Using VASP 6.6.1, I obtained the band gaps of 18 crystals that contain gallium at the HSE06 level. These calculated values are listed in the table. For the geometries, I used structures relaxed beforehand with a different method, PBEsol. Unlike the other columns, the mean atomic mass is not a result of the calculations but is fixed by the formula.

| crystal | structure | mean atomic mass (u) | band gap (eV) |
|---|---|---|---|
| Al4Ga2Sb5N | P3m1 | 72.52 | 0.0 |
| Ga2InAs3 | C222_1 | 79.84 | 1.0 |
| GaIn3N4 | P3m1 | 58.78 | 1.0 |
| AlGa3In2As6 | Cm | 76.28 | 1.1 |
| LiGa2CuTe4 | I-4 | 90.04 | 1.8 |
| GaIn2P3 | Imm2 | 65.38 | 1.8 |
| ZnGaTlO4 | R3m | 57.64 | 1.9 |
| AlGaAsP | R3m | 50.65 | 2.1 |
| AlGa3In2P6 | Cm | 54.30 | 2.1 |
| Ga2AsP | I-42d | 61.34 | 2.1 |
| Al2GaAsP2 | I-4m2 | 43.43 | 2.2 |
| ScGaHgO4 | R3m | 54.18 | 2.3 |
| ScGaCu2O4 | P-6m2 | 38.22 | 2.4 |
| Rb4VGaF12 | P-3m1 | 38.36 | 2.8 |
| ScAlGaInN4 | P2/m | 39.06 | 3.1 |
| Al2GaInN4 | P-42m | 36.82 | 3.2 |
| ScGaO3 | R3m | 32.54 | 3.7 |
| ScGaBi2O6 | R-3 | 62.86 | 3.9 |

In this set, the band gap is largest for ScGaBi2O6 and smallest for Al4Ga2Sb5N, at 3.9 eV and 0.0 eV respectively. On the whole, the band gap falls as the mean atomic mass rises: where the mean atomic mass is higher, the band gap is mostly smaller.

The trend breaks down for ScGaBi2O6 relative to Al2GaAsP2. Its mean atomic mass is higher, at 62.86 u against 43.43 u, but its band gap is larger, at 3.9 eV against 2.2 eV. Splitting the table, the 5 crystals that contain scandium average 3.1 eV in band gap, while the others average 1.8 eV.